**Computed values for crystals that contain niobium: densities**

Below, the densities of 9 crystals that contain niobium are shown. These values were obtained from mBEEF calculations in VASP 6.6.1. The mean atomic mass is not a result of the calculations. It follows from the formula.

```
crystal,structure,density (g/cm³),mean atomic mass (u)
LiNbO3,R3c,4.660,30
HfNbO4,P-42_1m,7.677,56
Nb2V3Mo,R-3m,7.832,72
Nb2C,CdI2 type,7.899,66
TaNbBi2O8,P2,8.433,68
HfNb5B4,P4/m,8.992,69
Hf2Nb4C3,C2/m,9.770,85
Hf3Nb3B4,Amm2,10.750,86
Hf5NbB4,P4/m,12.329,103
```

At the top of the range in density stands Hf5NbB4, with 12.329 g/cm³. At the bottom stands LiNbO3, with 4.660 g/cm³. When the crystals are compared, a higher mean atomic mass is usually matched by a higher density. Nb2V3Mo is an exception. Its mean atomic mass is higher than that of TaNbBi2O8 (72 u against 68 u). Yet its density, 7.832 g/cm³, is lower than that of TaNbBi2O8, 8.433 g/cm³. Heavier atoms are found in Nb2V3Mo than in TaNbBi2O8. Even so, Nb2V3Mo is less dense. Density is the mean atomic mass divided by the volume per atom, and the volume per atom of Nb2V3Mo is 15.4 Å³, against 13.5 Å³ for TaNbBi2O8. The larger volume is the reason. Averaged over the 3 crystals that contain boron, the density is 10.690 g/cm³. Averaged over the others, it is 7.712 g/cm³.